Here we collect calculated values of the surface energy and mean nearest-neighbour distance for 16 films with (010) faces. Every value comes from MACE-MPA-0 calculations run in MACE.

\begin{tabular}{lrrrr}
\hline
crystal & crystal structure & film & surface energy (J/m²) & mean nearest-neighbour distance (Å) \\
\hline
WSiC2(010) & Pmn2\_1 & 13.3 Å & 3.09 & 1.8946 \\
WMo2(010) & Fmmm & 4.4 Å & 2.71 & 2.6204 \\
Co5Ir(010) & Cmmm & 10.5 Å & 2.69 & 2.4784 \\
TaNbP2(010) & Pmm2 & 5.0 Å & 2.42 & 2.4769 \\
HfPdSi(010) & Pnma & 5.8 Å & 2.08 & 2.5285 \\
Ta2VC3(010) & Immm & 10.9 Å & 1.76 & 2.1231 \\
NbAs2(010) & C2/m & 5.1 Å & 1.53 & 2.5354 \\
YAl3Ni(010) & Pnma & 8.0 Å & 1.36 & 2.5239 \\
ZrTiO4(010) & Pc & 15.0 Å & 1.21 & 1.9151 \\
MgZnO2(010) & Pmc2\_1 & 5.6 Å & 1.17 & 1.9157 \\
CoCuAg(010) & P2\_1/m & 5.4 Å & 1.16 & 2.4510 \\
MgZn2CdO4(010) & Cm & 6.8 Å & 0.87 & 1.9682 \\
Ni3Sn3Bi(010) & Cm & 4.1 Å & 0.75 & 2.5362 \\
Li2TaNbO6(010) & Amm2 & 10.0 Å & 0.31 & 1.9143 \\
SrS3(010) & Aea2 & 8.1 Å & 0.25 & 2.3013 \\
CuSe2(010) & Pnnm & 12.5 Å & 0.10 & 2.4157 \\
\hline
\end{tabular}

Sorting the crystals by mean nearest-neighbour distance does not bring any clear order to the surface energy. For the surface energy, the extremes are WSiC2(010) (3.09 J/m²) and CuSe2(010) (0.10 J/m²), the former being the highest and the latter the lowest. With mean nearest-neighbour distances of 2.5285 Å and 2.5362 Å, HfPdSi(010) and Ni3Sn3Bi(010) are close in this respect, yet the surface energy is 2.08 J/m² for the one and 0.75 J/m² for the other.